The elastic constant C11, elastic constant C13 and density in this table rest on calculations with SevenNet-l3i5 in SevenNet and cover 12 crystals that contain copper.

```
crystal     structure  C11 (GPa)  C13 (GPa)  density (g/cm³)
Cu3AsSe3          R3c       29.6       -4.3            5.889
Cu2BrCl          P3m1       59.5       37.3            4.706
Sr2Cd5Cu5       P-6m2       67.3       48.7            6.879
CuAu2Ge3        P-3m1       87.6       72.2            9.992
Cu2BrN          P-4m2      102.6       76.0            5.439
MgCuGeSnO6         R3      253.0       82.0            5.708
NbMnCo3Cu3      P-4m2      174.9       92.8            8.803
CuBi2O6      P4_2/mnm      134.2      102.2            7.906
Al10CuPt4      I4/mmm      141.3      108.3            7.142
Cu6PtRh         P-6m2      232.5      118.4           11.105
CuAg2Mo2         I4mm      237.7      145.5           10.136
NbCo3Cu3Os      P-4m2      232.1      167.0           10.870
```

Of all entries, MgCuGeSnO6 has the highest elastic constant C11 (253.0 GPa) and Cu3AsSe3 the lowest elastic constant C11 (29.6 GPa). Crystals with a higher elastic constant C13 tend to have a higher elastic constant C11 as well, though not in every case. Against the trend, the elastic constant C11 of Al10CuPt4 is lower than that of MgCuGeSnO6, 141.3 GPa against 253.0 GPa, although its elastic constant C13 is higher, 108.3 GPa against 82.0 GPa.